# Computed transverse speed of sound and formation energy across a set of crystals that contain germanium

For each of 11 crystals that contain germanium, the following table gives the transverse speed of sound and formation energy as calculated with PBEsol in the unnamed plane-wave code.

| crystal | transverse speed of sound (km/s) | formation energy (eV/atom) |
|---|---|---|
| GeSn2C (P3m1) | 2.272 | 0.6418 |
| SiGe6Sn5 (P31m) | 2.495 | 0.0489 |
| CuGe2As3 (Cc) | 2.532 | -0.0128 |
| FeCo2Ge (Heusler) | 2.784 | -0.1843 |
| VMoGe4 (Cmmm) | 3.935 | -0.2343 |
| Nb2MnGe (Ama2) | 3.307 | -0.2792 |
| MoSiGe (P4/nmm) | 4.614 | -0.4153 |
| NbNiGe (P6_3mc) | 3.204 | -0.4815 |
| TiNiGe (half-Heusler) | 3.660 | -0.7485 |
| Ti4Pt4SiGe3 (P-43m) | 2.602 | -0.9204 |
| ZrGeO4 (P2_1/c) | 4.303 | -2.5019 |

There is a general tendency for the formation energy to be lower where the transverse speed of sound is higher. An exception is VMoGe4: its transverse speed of sound (3.935 km/s) is higher than that of Ti4Pt4SiGe3 (2.602 km/s), yet its formation energy, -0.2343 eV/atom, is higher than that of Ti4Pt4SiGe3 (-0.9204 eV/atom). Among these crystals, GeSn2C has the highest formation energy, 0.6418 eV/atom, and ZrGeO4 the lowest formation energy, -2.5019 eV/atom.